Below are 9 films that contain cobalt. Their mean nearest-neighbour distance and surface energy were computed at the MACE-MPA-0 level with MACE.

```
crystal,crystal structure,film,mean nearest-neighbour distance (Å),surface energy (J/m²)
CoNiB2(100),Pmn2_1,7.4 Å,1.939,2.62
LaCo2B2(100),I4/mmm,5.3 Å,2.149,1.98
AlCoCu(110),half-Heusler,9.8 Å,2.367,0.26
CoNi(001),Pmmn,4.3 Å,2.374,3.03
LiCoAs(100),P4/nmm,5.6 Å,2.416,1.09
MnCoGe2(100),C2/m,5.5 Å,2.420,1.47
CoGe(110),CsCl type,6.1 Å,2.443,0.58
Al2CoCu(110),P4/mmm,6.0 Å,2.463,1.50
Fe2CoNi(110),Pmmm,8.2 Å,2.464,2.10
```

We look for a trend between the surface energy and the mean nearest-neighbour distance. This table shows none.